The table lists the density, static permittivity and electronic permittivity of 13 crystals of space group R3 that contain oxygen. We calculate all values with PBEsol in VASP 6.6.1.

\begin{tabular}{lrrr}
\hline
crystal & density (g/cm³) & static relative permittivity & electronic relative permittivity \\
\hline
Na2GeTeO6 & 4.666 & 8 & 3.3 \\
CsCdAs3O6 & 4.296 & 9 & 3.7 \\
CaMgSn2O6 & 5.380 & 11 & 3.9 \\
AlIn3O6 & 6.710 & 13 & 4.6 \\
GaIn3O6 & 7.092 & 14 & 5.0 \\
Lu3YO6 & 8.175 & 15 & 4.1 \\
ScGa2InO6 & 6.050 & 16 & 4.7 \\
YGa3O6 & 6.127 & 17 & 4.5 \\
TiCd2SnO6 & 6.508 & 17 & 5.4 \\
YSc3O6 & 4.240 & 19 & 4.6 \\
Li7VO6 & 2.718 & 26 & 4.6 \\
MgTi2CdO6 & 5.050 & 28 & 5.7 \\
MgTi2GeO6 & 4.409 & 88 & 7.3 \\
\hline
\end{tabular}

The electronic permittivity ranges from 3.3 for Na2GeTeO6 up to 7.3 for MgTi2GeO6. The static permittivity and the electronic permittivity mostly rise together: a higher static permittivity usually comes with a higher electronic permittivity. Compared with GaIn3O6, YGa3O6 goes against the trend. It has a higher static permittivity, 17 instead of 14, and still its electronic permittivity of 4.5 is lower than the 5.0 of GaIn3O6. The mean electronic permittivity is 6.1 for the 3 crystals that contain titanium, compared with 4.3 for the rest of the table.